This table gives net spin moments per atom for 6 crystals that contain niobium. They were computed in GPAW at the rSCAN level. Before these calculations, all structures had been relaxed with PBEsol. Unlike the other columns, the mean atomic mass follows directly from each formula.

```json
[
  {"crystal": "TaNbIr4Mo2Si4 (Pm)", "mean atomic mass (u)": 112, "net moment per atom (μB)": 0.12},
  {"crystal": "TiNbCo8W2 (P3m1)", "mean atomic mass (u)": 82, "net moment per atom (μB)": 1.02},
  {"crystal": "Nb2CrN3 (P-6m2)", "mean atomic mass (u)": 47, "net moment per atom (μB)": 0.48},
  {"crystal": "NbCo (CsCl type)", "mean atomic mass (u)": 76, "net moment per atom (μB)": 0.00},
  {"crystal": "Li2NbOsO6 (R-3)", "mean atomic mass (u)": 39, "net moment per atom (μB)": 0.30},
  {"crystal": "TiNbO4 (I-4m2)", "mean atomic mass (u)": 34, "net moment per atom (μB)": 0.11}
]
```

The mean atomic mass and the net spin moment per atom show no clear relation in this table. Of all entries, TiNbCo8W2 has the largest net spin moment per atom (1.02 μB) and NbCo the smallest (0.00 μB).